For 9 crystals of two elements, the table gives the effective hole mass, minimum direct gap and effective electron mass. The calculations used LDA as implemented in Quantum ESPRESSO. All structures were first relaxed with PBEsol. The mean atomic mass follows directly from the formula and was not calculated.

```
crystal,structure,hole mass (mₑ),mean atomic mass (u),minimum direct gap (eV),electron mass (mₑ)
CO2,P4_12_12,1.40,14.7,6.621,0.9
SiO2,P4_12_12,1.79,20.0,5.384,0.5
BeS,zinc blende,0.45,20.5,5.461,0.4
GeO2,P4_12_12,2.65,34.9,3.299,0.4
GeC,zinc blende,0.35,42.3,3.467,0.3
ZnS,P6_3mc,0.37,48.7,1.994,0.2
ZnSe,wurtzite,0.23,72.2,1.126,0.1
CdS,P6_3mc,0.25,72.2,0.849,0.1
MgTe,wurtzite,0.43,76.0,2.271,0.2
```

In the series CO2 0.9 mₑ, SiO2 0.5 mₑ, GeO2 0.4 mₑ, the effective electron mass decreases at every step. There is a tendency for the effective electron mass to increase with the minimum direct gap. For BeS and SiO2 the order is not as expected. BeS has a larger minimum direct gap (5.461 eV against 5.384 eV) and a smaller effective electron mass (0.4 mₑ against 0.5 mₑ). Crystals that contain oxygen (3 of them) have a mean effective electron mass of 0.6 mₑ, compared with 0.2 mₑ for the others.